Using PBEsol as implemented in GPAW with local orbitals, the maximum atomic spin moment and Fermi velocity were computed for 6 crystals that contain cobalt. The table summarizes these values. Before these calculations, the structures had been relaxed with PBE.

```
crystal  structure  max. spin moment of an atom (μB)  mean Fermi velocity (×10⁵ m/s)
CoCu3        Fm-3m                             1.406                           1.679
Mn2FeCo       P4mm                             2.523                           1.872
MnCoPI        P3m1                             3.663                           2.910
CoRu     CsCl type                             1.375                           3.080
TiCo     CsCl type                             0.876                           3.248
BeCo     CsCl type                             0.396                           3.607
```

The Fermi velocity ranges from 1.679 ×10⁵ m/s for CoCu3 to 3.607 ×10⁵ m/s for BeCo. The Fermi velocity and the maximum atomic spin moment tend to move in opposite directions: most crystals with a higher Fermi velocity have a smaller maximum atomic spin moment. The comparison of MnCoPI with CoCu3 runs against this pattern. Although MnCoPI has a higher Fermi velocity (2.910 ×10⁵ m/s versus 1.679 ×10⁵ m/s), its maximum atomic spin moment of 3.663 μB is larger than that of CoCu3 (1.406 μB).